# Table of Fermi velocity, formation energy and volume per atom for crystals of space group P4/mmm

The Fermi velocity, formation energy and volume per atom were calculated for 6 crystals of space group P4/mmm. The method is mBEEF. The program is VASP 6.6.1.

| crystal | mean Fermi velocity (×10⁵ m/s) | formation energy (eV/atom) | volume per atom (Å³) |
|---|---|---|---|
| TaCo2Ru | 3.62 | -0.1804 | 12.4 |
| NbAu3 | 6.52 | -0.1787 | 16.9 |
| TaAu3 | 6.94 | -0.1207 | 16.9 |
| NbCo2Ru | 3.70 | -0.1186 | 12.4 |
| NbVMo2 | 6.96 | -0.1086 | 15.3 |
| NbWMo2 | 7.52 | -0.1062 | 15.8 |

The Fermi velocity and the formation energy tend to rise together. A higher Fermi velocity mostly goes with a higher formation energy. The tendency does not hold for NbAu3 and NbCo2Ru. The Fermi velocity of NbAu3 is higher (6.52 ×10⁵ m/s, against 3.70 ×10⁵ m/s for NbCo2Ru). Its formation energy is lower (-0.1787 eV/atom, against -0.1186 eV/atom). The formation energy ranges from -0.1804 eV/atom for TaCo2Ru to -0.1062 eV/atom for NbWMo2.